## Density and minimum direct gap computed for crystals that contain oxygen

Calculations with LAK in VASP 6.6.1 give the density and minimum direct gap of the 8 crystals that contain oxygen shown in the table.

| crystal | structure | density (g/cm³) | minimum direct gap (eV) |
|---|---|---|---|
| SnO2 | Pa-3 | 7.37 | 1.825 |
| Ba3SeO2 | P-3m1 | 5.46 | 2.291 |
| LiCoO2 | R-3m | 4.93 | 2.293 |
| Y2O3 | P6/mmm | 3.95 | 2.507 |
| Mg3ZnO4 | Cmmm | 4.43 | 4.415 |
| La2TeO6 | R-3 | 6.19 | 5.070 |
| Si3GeO8 | C2/m | 4.79 | 5.106 |
| LuHO2 | Pa-3 | 8.34 | 5.345 |

Reading down the density column, the highest value is that of LuHO2, 8.34 g/cm³, and the lowest value is that of Y2O3, 3.95 g/cm³. Knowing the density of a crystal in this table says little about its minimum direct gap.